Crystals of space group Cm, transverse speed of sound, formation energy, shear modulus and lattice parameter c from calculation

We report calculated transverse speed of sound, formation energy, shear modulus and lattice parameter c for 10 crystals of space group Cm. Calculations used PBE in Quantum ESPRESSO.

```
crystal       transverse speed of sound (km/s)  formation energy (eV/atom)  shear modulus (GPa)  c (Å)
B4PN3                                     8.89                       -0.58               259.32  4.794
LiSiGeN3                                  5.10                       -0.73               101.09  4.958
NaSiGeN3                                  4.92                       -0.61                94.94  5.052
NaLiSi2Ge2N6                              4.91                       -0.64                93.14  5.019
Si10GeSn                                  4.32                        0.05                56.09  6.840
Al4AsP3                                   4.12                       -0.59                45.29  6.810
Al4SbAs2P                                 3.29                       -0.41                37.97  7.099
MgZn4CdO6                                 2.63                       -1.53                36.38  5.360
NaLi2C3N3O3                               1.87                       -1.01                 6.23  5.146
CsRbNa2H4O4                               1.37                       -1.25                 4.61  6.301
```

Shear modulus and transverse speed of sound place the crystals in an identical order.